Computed mean nearest-neighbour distance, elastic constant C33, bulk modulus and Young's modulus of crystals of space group P3m1

We calculated the mean nearest-neighbour distance, elastic constant C33, bulk modulus and Young's modulus of 9 crystals of space group P3m1. The method was MACE-MPA-0, and the program was MACE. The results are in the table.

| crystal | mean nearest-neighbour distance (Å) | C33 (GPa) | bulk modulus (GPa) | Young's modulus (GPa) |
|---|---|---|---|---|
| TaVMoC3 | 2.1411 | 544.2 | 337 | 420.5 |
| Zr2NbAl3N6 | 2.1286 | 434.3 | 227 | 277.7 |
| TiPdRuSi6 | 2.4672 | 232.7 | 106 | 68.7 |
| AlIn5PN5 | 2.1461 | 201.2 | 109 | 96.2 |
| SiGe7 | 2.4512 | 161.7 | 76 | 112.6 |
| MgZn2S3 | 2.3799 | 119.0 | 65 | 67.7 |
| ZnBeCdSe3 | 2.3965 | 116.2 | 56 | 58.7 |
| Ga2InBSb4 | 2.5624 | 109.4 | 52 | 59.7 |
| Zn2Hg2SeS3 | 2.4713 | 102.4 | 54 | 53.2 |

The mean nearest-neighbour distance was largest for Ga2InBSb4 (2.5624 Å) and smallest for Zr2NbAl3N6 (2.1286 Å). Bulk modulus and mean nearest-neighbour distance tended to move in opposite directions. A higher bulk modulus usually came with a smaller mean nearest-neighbour distance. TiPdRuSi6 went against this. Its bulk modulus was higher than that of MgZn2S3 (106 GPa against 65 GPa). Yet its mean nearest-neighbour distance was larger: 2.4672 Å against 2.3799 Å.